### Calculated band gap, ionisation energy, mean nearest-neighbour distance and electron affinity for films with (100) faces

For 10 films with (100) faces I computed the band gap, ionisation energy, mean nearest-neighbour distance and electron affinity using PBE+D3 as implemented in SIESTA 5.4.2. The values are collected below.

```
crystal         crystal structure                    film  band gap (eV)  ionisation energy (eV)  mean nearest-neighbour distance (Å)  electron affinity (eV)
NaZnP(100)                 P4/nmm                   6.0 Å          0.471                     3.6                                 2.57                     3.1
AgP2(100)                  P2_1/c                  11.3 Å          1.045                     3.8                                 2.30                     2.7
MgPbO2(100)                P4/nmm                   8.0 Å          0.307                     4.3                                 2.10                     4.0
AlGa4As4P(100)              I-4m2                   4.0 Å          1.626                     5.2                                 2.41                     3.6
ZnSnO3(100)                  C2/m                  19.0 Å          0.407                     6.0                                 1.99                     5.6
LaSbO4(100)                  Pbcn                   8.1 Å          2.126                     6.4                                 2.07                     4.3
CdSO4(100)                 Pmn2_1                  13.2 Å          2.571                     7.4                                 1.64                     4.8
SnO2(100)                       –  11 Å, O at the surface          0.824                     7.5                                 2.08                     6.6
CaHgF4(100)                  Cmmm                  10.9 Å          1.988                     7.6                                 2.26                     5.6
SiGeO4(100)                  Cmmm                   9.2 Å          1.972                     7.7                                 1.79                     5.7
```

In this set the electron affinity is smallest for AgP2(100) (2.7 eV) and largest for SnO2(100) (6.6 eV). On the whole, the electron affinity is larger where the ionisation energy is higher.

An exception I find is CdSO4(100), whose ionisation energy (7.4 eV) is higher than that of ZnSnO3(100) (6.0 eV) while its electron affinity (4.8 eV) is smaller than that of ZnSnO3(100) (5.6 eV). The ionisation energy hardly differs between CdSO4(100) (7.4 eV) and SnO2(100) (7.5 eV), while the electron affinity does, 4.8 eV against 6.6 eV.